## Computed band gaps of crystals that contain potassium

For 9 crystals that contain potassium we calculated the band gaps with G0W0@PBE in VASP, and the table collects the results. These calculations use structures that were relaxed with a different method, PBEsol. The mean atomic mass is just the formula's atomic masses averaged, so it is not an output of the calculations.

```
crystal,band gap (eV),mean atomic mass (u)
KBeSb (P6_3/mmc),1.571,57
KZnAs (P-6m2),1.006,60
KCNO (R3m),7.500,20
KMgScN2 (P-4m2),2.582,27
K2TeCl6 (Fm-3m),4.027,46
KAg2PS4 (I-42m),2.242,52
KCl (CsCl type),7.797,37
KAlMo2O8 (P-3m1),6.498,32
KCoO2 (R-3m),1.799,33
```

- If you scan the band gap column, the top value belongs to KCl with 7.797 eV and the bottom value to KZnAs with 1.006 eV.
- If you sort by band gap, the mean atomic mass tends to drop as you go along. It is a tendency, not a strict rule.
- Not every pair fits. For KCl the band gap is 7.797 eV and for KMgScN2 it is 2.582 eV, so KCl is ahead there. Its mean atomic mass, however, is higher: 37 u for KCl, 27 u for KMgScN2.